This memo covers 6 crystals that contain zinc. Their volume per atom, density and band gap were calculated with VASP 6.6.1 using LDA, and the results are tabulated below. The mean atomic mass column comes from the formula alone and involves no calculation.

| crystal | structure | volume per atom (Å³) | density (g/cm³) | mean atomic mass (u) | band gap (eV) |
|---|---|---|---|---|---|
| ZnCdHg2Te2S2 | P3m1 | 27.29 | 6.8 | 112.3 | 0.0 |
| ZnGeP2 | I-42d | 19.27 | 4.3 | 50.0 | 1.0 |
| HfZnCu2Se4 | I-4 | 21.75 | 6.6 | 85.9 | 1.0 |
| BaSrZn2S2O2 | Amm2 | 17.59 | 5.3 | 56.5 | 2.1 |
| ScZnAlO4 | Imma | 10.33 | 4.6 | 28.8 | 3.5 |
| ZnSnS2 | P4/mmm | 19.35 | 5.3 | 62.1 | 0.0 |

At the top of the range for density is ZnCdHg2Te2S2, with 6.8 g/cm³. At the bottom is ZnGeP2, with 4.3 g/cm³. A higher density tends to go with a higher mean atomic mass, although not in every case.

Compare ScZnAlO4 with ZnGeP2: density 4.6 g/cm³ against 4.3 g/cm³, mean atomic mass 28.8 u against 50.0 u. Here the higher density comes with a lower mean atomic mass, contrary to the tendency. For ZnGeP2, the volume per atom is 19.27 Å³, against 10.33 Å³ for ScZnAlO4. That is why ZnGeP2 is the less dense crystal, even though its atoms are heavier. Band gaps calculated with LDA are usually smaller than measured ones. As a rule, LDA places volumes slightly below measured ones, and densities slightly above.